Electron affinity, band gap and mean nearest-neighbour distance computed for films that contain chlorine

The following table gives calculated values of electron affinity, band gap and mean nearest-neighbour distance for 15 films that contain chlorine. All calculations used PBEsol and were run in VASP 6.6.1.

```
crystal           crystal structure    film  electron affinity (eV)  band gap (eV)  mean nearest-neighbour distance (Å)
CsClO3(11-20)                   R3m   9.5 Å                    1.13           5.28                               1.8267
KClO3(010)                   P2_1/m   5.6 Å                    1.35           5.57                               1.7281
K2BrCl(11-20)                  R-3m   9.0 Å                    1.58           4.11                               3.0733
NaClO3(001)                  P2_1/m  12.4 Å                    1.74           5.01                               1.6999
SrCl2(010)                     Pnnm   6.6 Å                    2.39           5.15                               2.7972
BaPCl(010)                       Cc   4.7 Å                    2.58           1.16                               2.5213
Ca2SbCl(11-20)                 P3m1   4.6 Å                    2.78           1.43                               2.7885
Mg2PCl(11-20)                 P-6m2  13.4 Å                    3.54           1.43                               2.5396
LiAgCl2(10-10)                 R-3m   4.3 Å                    3.79           1.48                               2.4312
Mg2AsCl(11-20)                  R3m  10.9 Å                    3.81           0.73                               2.5679
Cu2AgCl3(100)                 I-4m2   5.7 Å                    3.93           1.11                               2.2898
Cs2SnCl6(110)                 Fm-3m   7.3 Å                    4.26           2.93                               2.6792
Al2Ga2P3Cl3(100)                 C2  20.5 Å                    4.43           1.17                               2.3502
Cd2AsCl(11-20)                 P3m1   8.8 Å                    4.50           0.69                               2.5537
In4N3Cl3(010)                    Cm   7.6 Å                    5.29           0.24                               2.2056
```

In general, the larger the electron affinity, the smaller the band gap, although the trend is not strict. The trend does not hold for every pair. Cs2SnCl6(110) has the larger electron affinity (4.26 eV against 2.58 eV), yet its band gap is larger than that of BaPCl(010) (2.93 eV against 1.16 eV). At one end of the electron affinity range stands In4N3Cl3(010) with 5.29 eV. At the other end stands CsClO3(11-20) with 1.13 eV.